## Density, maximum atomic spin moment and formation energy of crystals that contain iron

The table below gives the density, maximum atomic spin moment and formation energy of 10 crystals that contain iron, calculated with PBEsol in VASP. The column for mean atomic mass follows from each formula alone and is independent of the calculations.

| crystal | density (g/cm³) | max. spin moment of an atom (μB) | formation energy (eV/atom) | mean atomic mass (u) |
|---|---|---|---|---|
| La3Al2FeO9 (Cmmm) | 6.9 | 1.21 | −3.11 | 45 |
| Ba2FeHgO4 (P4/mmm) | 6.8 | 2.67 | −1.87 | 74 |
| LaFe2BiO6 (R-3) | 6.2 | 3.87 | −1.69 | 56 |
| Fe2WB4 (Immm) | 9.9 | 0.66 | −0.42 | 48 |
| CrFeAs2 (Pmc2_1) | 8.0 | 1.23 | −0.25 | 64 |
| Fe3Co (Fm-3m) | 8.6 | 2.53 | −0.02 | 57 |
| Fe3Co3Ni2 (Pmmm) | 9.0 | 2.58 | −0.01 | 58 |
| Fe5Co2Pd2Pt (Amm2) | 10.7 | 2.83 | 0.02 | 81 |
| MnFeNi2 (P-6m2) | 9.1 | 2.26 | 0.04 | 57 |
| Mn2FeCu4Pt (Pmm2) | 10.4 | 3.60 | 0.04 | 77 |

Averaged over the 3 crystals that contain oxygen, the formation energy is −2.22 eV/atom. For the remaining crystals the average is −0.09 eV/atom. The formation energy and the density broadly rise together: entries whose formation energy is higher mostly have a density that is higher too. An exception is LaFe2BiO6 compared with La3Al2FeO9: although the formation energy of LaFe2BiO6 is higher (−1.69 eV/atom against −3.11 eV/atom), its density is lower (6.2 g/cm³ against 6.9 g/cm³). The comparison of Fe3Co with Fe2WB4 gives a further counter-example. The formation energy of Fe3Co is higher (−0.02 eV/atom versus −0.42 eV/atom), yet its density is lower, at 8.6 g/cm³ as opposed to 9.9 g/cm³.